We calculate the refractive index and minimum optical phonon frequency of 9 crystals that contain oxygen with PBEsol, using VASP, and collect the values in the table below.

| crystal | structure | long-wavelength refractive index | min. optical phonon at Γ (cm⁻¹) |
|---|---|---|---|
| Ti3SiO8 | Cmmm | 2.6 | −149.5 |
| CaO2 | I4/mmm | 1.9 | −100.3 |
| Sr2HfGeO6 | Fm-3m | 2.1 | −96.0 |
| NaPTeH2O3 | Cm | 1.9 | 63.4 |
| Ba3ZrHf2O9 | P4/mmm | 2.2 | 66.8 |
| MgGaInO4 | Imma | 2.0 | 93.1 |
| ZrHf2TiO8 | C222 | 2.2 | 104.1 |
| LaScO3 | P-6m2 | 2.0 | 110.1 |
| MgSc2HfO6 | R3 | 2.1 | 174.2 |

In this table, the refractive index and the minimum optical phonon frequency show no clear relation. MgSc2HfO6 has the highest minimum optical phonon frequency in the table, at 174.2 cm⁻¹, and Ti3SiO8 the lowest, at −149.5 cm⁻¹. Negative entries in the phonon table represent imaginary frequencies. Any such mode indicates that the structure, as given, is not stable.